### Films with (100) faces: surface energy and mean nearest-neighbour distance

Using MACE with MACE-MPA-0, the surface energy and mean nearest-neighbour distance were calculated for 15 films with (100) faces. The table below shows what came out.

```
crystal,crystal structure,film,surface energy (J/m²),mean nearest-neighbour distance (Å)
TiNbO4(100),Imm2,3.9 Å,0.363,1.872
LaZn2InAs(100),P4/nmm,4.7 Å,0.471,2.783
CoAuAs2S2(100),P2_1,5.9 Å,0.557,2.330
NaAlGe(100),P4/nmm,10.5 Å,0.629,2.748
ZrHfO4(100),I-4m2,4.0 Å,0.788,2.021
HfTiO4(100),C2/m,10.2 Å,0.887,1.952
TiIrO4(100),Cmmm,6.4 Å,0.919,1.923
FeSeS(100),Pmn2_1,8.6 Å,0.942,2.201
HfO2(100),P4_2/nmc,10.8 Å,1.007,2.037
CuAu(100),Pmmn,4.2 Å,1.128,2.573
Ti2SiGe3(100),C2,4.3 Å,1.178,2.623
ZrTiSi2(100),Pmn2_1,5.6 Å,1.876,2.509
Ni3Pd2(100),C2/m,11.0 Å,1.980,2.522
Al3NiRu2(100),Cmmm,8.2 Å,2.257,2.538
VCoCu(100),I4mm,4.5 Å,2.274,2.375
```

Of all the crystals in the table, VCoCu(100) has the highest surface energy, at 2.274 J/m², and TiNbO4(100) has the lowest surface energy, at 0.363 J/m². Sorting the crystals by mean nearest-neighbour distance does not bring any order into the surface energy. In this table, the two properties are not clearly related. Looking only at the mean nearest-neighbour distance, we could hardly tell CuAu(100) (2.573 Å) from Al3NiRu2(100) (2.538 Å). Their surface energy, however, is clearly different, with 1.128 J/m² for CuAu(100) and 2.257 J/m² for Al3NiRu2(100).